Calculated mean nearest-neighbour distances of crystals of space group Pmn2_1 that contain gold

This table gives mean nearest-neighbour distances for 17 crystals of space group Pmn2_1 that contain gold. Calculations done in VASP at the PBEsol level. The mean atomic mass column comes from the formula, not from the calculations.

| crystal | mean atomic mass (u) | mean nearest-neighbour distance (Å) |
|---|---|---|
| Ag3Au3Sn2 | 144.0 | 2.865 |
| AgAuPdSn | 132.5 | 2.854 |
| InAu2Sn | 156.9 | 2.771 |
| InCuAu2Sn4 | 130.9 | 2.730 |
| AuSnSb | 145.8 | 2.715 |
| GaAu2Sb | 146.4 | 2.676 |
| InCoAuBi | 144.9 | 2.642 |
| Ga4AgAu | 97.3 | 2.640 |
| Ga4CdAu | 98.0 | 2.631 |
| AuPdGe2 | 112.2 | 2.551 |
| AuRhGe2 | 111.3 | 2.487 |
| AuIrGe2 | 133.6 | 2.485 |
| AuRuGe2 | 110.8 | 2.476 |
| CoAuSiGe | 89.2 | 2.365 |
| ZnAu2SiS4 | 77.0 | 2.219 |
| NiAuB | 88.8 | 2.069 |
| YTi2AuO6 | 47.8 | 1.942 |

Mean atomic mass and mean nearest-neighbour distance tend to rise together here. There are exceptions. GaAu2Sb and AgAuPdSn go against this. Mean atomic mass: 146.4 u for GaAu2Sb, 132.5 u for AgAuPdSn. Mean nearest-neighbour distance: 2.676 Å for GaAu2Sb, 2.854 Å for AgAuPdSn. So GaAu2Sb has the higher mean atomic mass but the smaller mean nearest-neighbour distance. For mean nearest-neighbour distance, Ag3Au3Sn2 is at the top with 2.865 Å and YTi2AuO6 at the bottom with 1.942 Å.